# Single layers: electron affinity and ionisation energy

We collect here the electron affinity and ionisation energy of 8 single layers. r2SCAN+rVV10 calculations in VASP provide every value. A prior relaxation with rev-vdW-DF2 supplies the crystal structures for these calculations.

```
crystal  electron affinity (eV)  ionisation energy (eV)
WS2                         3.9                   5.915
VClO                        5.4                   5.610
WSe2                        3.6                   5.309
MoTe2                       3.9                   5.039
SnPbO2                      2.0                   4.902
WTe2                        3.6                   4.845
Ge4SeS3                     3.4                   4.753
Sn2SeS                      3.4                   4.545
```

Sn2SeS has the lowest ionisation energy of the set and WS2 the highest, with 4.545 eV and 5.915 eV. The ionisation energy and the electron affinity mostly rise together in this table. One exception involves SnPbO2 and Ge4SeS3. Although SnPbO2 has the higher ionisation energy, with 4.902 eV against 4.753 eV, its electron affinity of 2.0 eV is smaller than that of Ge4SeS3, 3.4 eV.